# Computed basal-plane Drude plasma energy and formation energy across crystals that contain platinum

Calculations with PBEsol in VASP provided the basal-plane Drude plasma energy and formation energy of 6 crystals that contain platinum, which are summarized in the table below.

```
crystal         basal-plane Drude plasma energy (eV)  formation energy (eV/atom)
In2Pt (I4/mcm)                                   6.9                      -0.413
AuPt (R-3m)                                      7.2                       0.027
Au3Pt (P-6m2)                                    7.5                       0.027
NiCu2Pt (R-3m)                                   6.5                      -0.021
NiPt (WC type)                                   6.8                      -0.007
Al3NiPt (P3m1)                                   5.8                      -0.802
```

There is a general tendency for the formation energy to be higher in crystals whose basal-plane Drude plasma energy is higher. An exception is found in In2Pt and NiCu2Pt. The basal-plane Drude plasma energy is 6.9 eV for In2Pt and 6.5 eV for NiCu2Pt, so In2Pt has the higher basal-plane Drude plasma energy, while its formation energy, -0.413 eV/atom, is lower than that of NiCu2Pt, -0.021 eV/atom.